### Table of change in volume per atom and substitution energy for iodine-doped crystals

The following table contains the calculated change in volume per atom and substitution energy for 19 iodine-doped crystals. All values were obtained with PBE+D3(BJ) in VASP.

<table>
<tr><th>crystal</th><th>crystal structure</th><th>defect</th><th>change in volume (%)</th><th>substitution energy (eV)</th></tr>
<tr><td>TaS2</td><td>R-3m</td><td>I-doped, cell of 24 atoms</td><td>4.5</td><td>1.069</td></tr>
<tr><td>ZrSnSe2S2</td><td>Pm</td><td>I-doped, cell of 24 atoms</td><td>3.8</td><td>−0.675</td></tr>
<tr><td>MoSeS</td><td>Cm</td><td>I-doped, cell of 24 atoms</td><td>3.2</td><td>1.829</td></tr>
<tr><td>HfTiTe2Se2</td><td>P2/m</td><td>I-doped, cell of 24 atoms</td><td>2.8</td><td>0.185</td></tr>
<tr><td>Ga3InSe2S2</td><td>P3m1</td><td>I-doped, cell of 32 atoms</td><td>2.6</td><td>1.401</td></tr>
<tr><td>GaInSeS</td><td>R3m</td><td>I-doped, cell of 28 atoms</td><td>2.3</td><td>1.278</td></tr>
<tr><td>Bi3Sb3Te5Se4</td><td>Cm</td><td>I-doped, cell of 30 atoms</td><td>2.2</td><td>0.131</td></tr>
<tr><td>Hf2TiSe3S3</td><td>P3m1</td><td>I-doped, cell of 36 atoms</td><td>1.8</td><td>−0.264</td></tr>
<tr><td>NbSe2</td><td>P-6m2</td><td>I-doped, cell of 36 atoms</td><td>1.4</td><td>−0.141</td></tr>
<tr><td>GaInTeSe</td><td>R3m</td><td>I-doped, +1% biaxial strain in the (0001) plane, cell of 28 atoms</td><td>1.1</td><td>0.327</td></tr>
<tr><td>ZrHfSe4</td><td>P-3m1</td><td>I-doped, cell of 36 atoms</td><td>1.1</td><td>0.025</td></tr>
<tr><td>SbBr3</td><td>C2/m</td><td>I-doped, cell of 32 atoms</td><td>1.0</td><td>0.245</td></tr>
<tr><td>ZrHf3Se8</td><td>P-3m1</td><td>I-doped, cell of 36 atoms</td><td>0.9</td><td>0.259</td></tr>
<tr><td>IrTe2</td><td>CdI2 type</td><td>I-doped, cell of 27 atoms</td><td>0.5</td><td>−0.055</td></tr>
<tr><td>NbMo3Se4S4</td><td>P3m1</td><td>I-doped, cell of 36 atoms</td><td>0.4</td><td>0.835</td></tr>
<tr><td>TaWSe4</td><td>P-6m2</td><td>I-doped, cell of 24 atoms</td><td>0.2</td><td>0.830</td></tr>
<tr><td>TaWSe2S2</td><td>P3m1</td><td>I-doped, cell of 24 atoms</td><td>0.1</td><td>0.960</td></tr>
<tr><td>WMo3Te4Se4</td><td>P3m1</td><td>I-doped, cell of 36 atoms</td><td>0.0</td><td>0.660</td></tr>
<tr><td>Ga4TeSe2S</td><td>P3m1</td><td>I-doped, cell of 32 atoms</td><td>−0.3</td><td>0.351</td></tr>
</table>

In this set of crystals, the change in volume per atom varied without any apparent dependence on the substitution energy. A mean substitution energy of 1.108 eV was found for the 3 crystals that contain molybdenum, against 0.370 eV for the others. All defects were neutral, and their energies refer to atoms exchanged with the pure elements.